### Point defects in crystals that contain antimony: density of states near the Fermi level, change in volume per atom and distance to the site's neighbours

So we have 10 point defects in crystals that contain antimony. For each, the table shows the density of states near the Fermi level, change in volume per atom and distance to the site's neighbours, calculated with LDA. The code was CP2K.

```
crystal     crystal structure                                         defect  DOS within 0.4 eV of the Fermi level (states/eV per atom)  change in volume (%)  mean distance to neighbours (Å)
GaInSbN                  P3m1                                       11.1% Sn                                                       0.22                 1.775                           2.0960
Ga3SbP2                  P3m1                                       16.7% Zn                                                       0.17                −1.226                           2.3585
AlGa2Sb2P                P3m1                     As-doped, cell of 24 atoms                                                       0.05                −1.983                           2.4543
Ga2InSb2As               P3m1                      P-doped, cell of 24 atoms                                                       0.10                −0.862                           2.5059
In4Sb2AsP                  Cm  25% Si, +3% biaxial strain in the (001) plane                                                       0.17                −3.186                           2.6000
Sb                       R-3m                     Co-doped, cell of 32 atoms                                                       0.39                −3.784                           2.6236
GaInSbP                  P3m1                                       11.1% Sn                                                       0.22                 0.448                           2.6614
NiCuSb2                 P-3m1                                       16.7% Al                                                       0.41                 2.732                           2.6918
GaBSb2                    R3m                                         25% Sn                                                       0.25                 3.129                           2.7004
SbTe2               CdI2 type                     Pb-doped, cell of 27 atoms                                                       0.58                 0.274                           3.1143
```

Now compare the distance to the site's neighbours with the density of states near the Fermi level. A larger distance to the site's neighbours mostly comes with a higher density of states near the Fermi level. The trend isn't perfect. Compare P-doped Ga2InSb2As with GaInSbN with 11.1% Sn. Distance to the site's neighbours: 2.5059 Å and 2.0960 Å. Density of states near the Fermi level: 0.10 states/eV per atom and 0.22 states/eV per atom. So P-doped Ga2InSb2As has the larger distance to the site's neighbours, but its density of states near the Fermi level is lower.

Average the density of states near the Fermi level over the 6 crystals that contain gallium. You get 0.17 states/eV per atom. Over the rest, 0.39 states/eV per atom. The distance to the site's neighbours of In4Sb2AsP with 25% Si is 2.6000 Å. For Co-doped Sb it's 2.6236 Å. Almost the same. But the density of states near the Fermi level is 0.17 states/eV per atom for one and 0.39 states/eV per atom for the other. Which crystal has the highest density of states near the Fermi level? That's Pb-doped SbTe2, at 0.58 states/eV per atom. The lowest belongs to As-doped AlGa2Sb2P, at 0.05 states/eV per atom.